## Crystals of space group I4/m that contain tungsten: formation energy and lattice parameter a

This data set contains 7 crystals of space group I4/m that contain tungsten. For each, the unnamed code with r2SCAN+rVV10 provides the calculated formation energy and lattice parameter a.

```
crystal   formation energy (eV/atom)   a (Å)
Ni4W                         -0.0654  5.6650
Ba2CaWO6                     -3.1383  5.9050
Au4W                          0.4412  6.3578
Cu4W                          0.4009  5.6275
Ir4W                         -0.1859  6.0929
CaWPb2O6                     -2.2046  5.7590
Ru4W                          0.0650  6.0486
```

We see no clear link between the formation energy and the lattice parameter a across this table.